# Crystals with the rock-salt structure compared by electronic permittivity and volume per atom

Here are 9 crystals with the rock-salt structure, each with its electronic permittivity and volume per atom as calculated by AM05. The calculations were run in VASP.

| crystal | electronic relative permittivity | volume per atom (Å³) |
|---|---|---|
| KCl | 2.30 | 32.0 |
| NaBr | 2.84 | 27.0 |
| NaI | 3.33 | 34.2 |
| SrO | 3.84 | 17.1 |
| CaO | 3.84 | 13.7 |
| CaS | 5.14 | 22.7 |
| AlN | 5.16 | 8.3 |
| BaSe | 5.35 | 35.7 |
| MgS | 5.45 | 17.4 |

In this table, the electronic permittivity and the volume per atom show no clear relation to each other. Although BaSe and MgS share almost the same electronic permittivity, 5.35 and 5.45, the volume per atom of BaSe is 35.7 Å³ and that of MgS is 17.4 Å³. No crystal here exceeds MgS in electronic permittivity, which reaches 5.45, and none falls below KCl, at 2.30.